For 19 crystals with the wurtzite structure, the band gaps were calculated with revPBE. The calculations were run in FLEUR, and the results are collected in the table below. The crystal structures had been relaxed with PBEsol before these calculations. The column of mean atomic masses is derived from the formula, not from the calculations.

| crystal | band gap (eV) | mean atomic mass (u) |
|---|---|---|
| AlN | 4.208 | 20.5 |
| MgO | 3.608 | 20.2 |
| AlP | 2.010 | 29.0 |
| GaN | 1.992 | 41.9 |
| AlAs | 1.796 | 51.0 |
| ZnSe | 1.515 | 72.2 |
| ZnTe | 1.468 | 96.5 |
| GaP | 1.465 | 50.3 |
| AlSb | 1.080 | 74.4 |
| CdTe | 0.905 | 120.0 |
| ZnO | 0.890 | 40.7 |
| SiGe | 0.506 | 50.4 |
| GaAs | 0.484 | 72.3 |
| WN | 0.000 | 98.9 |
| MoN | 0.000 | 55.0 |
| InN | 0.000 | 64.4 |
| InAs | 0.000 | 94.9 |
| HfN | 0.000 | 96.2 |
| HgTe | 0.000 | 164.1 |

A larger band gap usually goes together with a lower mean atomic mass in this table. The tendency does not hold for ZnTe and MoN: ZnTe has the larger band gap, 1.468 eV against 0.000 eV, but a higher mean atomic mass, 96.5 u against 55.0 u. The tendency is broken once more by CdTe in comparison with InN. Of the two, CdTe shows the larger band gap, 0.905 eV as opposed to 0.000 eV. Its mean atomic mass of 120.0 u is higher than that of InN, which is 64.4 u. A mean band gap of 2.273 eV is found for the 4 crystals that contain aluminium. The rest of the table gives a mean of 0.856 eV.